Table of transverse speed of sound, estimated Vickers hardness and bulk modulus for crystals of space group Cm

MACE-MPA-0 calculations in MACE 0.3.16 supplied the transverse speed of sound, estimated Vickers hardness and bulk modulus of the 16 crystals of space group Cm in the following table.

```
crystal         transverse speed of sound (km/s)  estimated Vickers hardness (GPa)  bulk modulus (GPa)
In4Sb2AsP                                  1.867                               2.8               46.31
Al2Ga4SbAs2P3                              2.938                               5.4               74.33
AlGaIn4N6                                  3.205                               9.6              128.48
GeSn7                                      1.694                               2.4               39.68
Al2GaIn3Sb4As2                             2.137                               3.4               48.33
AlGa5In2As8                                2.343                               4.1               59.78
Al3Ga2As3P2                                3.225                               5.9               83.05
Al5SbAs4                                   2.911                               4.8               74.44
Si2Ge4Sn3C                                 2.316                               4.1               61.48
AlGa2In3As6                                2.207                               3.7               56.85
Ga3InAs4                                   2.287                               4.0               55.55
GaInAs2                                    2.165                               3.7               55.33
Al2Ga4Sb2AsP3                              2.879                               5.3               69.91
AlGa2In2Sb2As3                             2.204                               3.7               51.42
AlGaInN3                                   3.905                              12.9              161.03
AlIn5P6                                    2.712                               4.7               73.13
```

Sorting the table by transverse speed of sound shows the estimated Vickers hardness increasing for the most part. A departure from this is found for Al3Ga2As3P2 and AlGaIn4N6. Although the transverse speed of sound of Al3Ga2As3P2 is higher (3.225 km/s versus 3.205 km/s), its estimated Vickers hardness is lower (5.9 GPa versus 9.6 GPa). The 11 crystals that contain aluminium have a mean transverse speed of sound of 2.788 km/s, the remainder one of 2.066 km/s. AlGaInN3 shows the highest transverse speed of sound in the table (3.905 km/s), GeSn7 the lowest (1.694 km/s).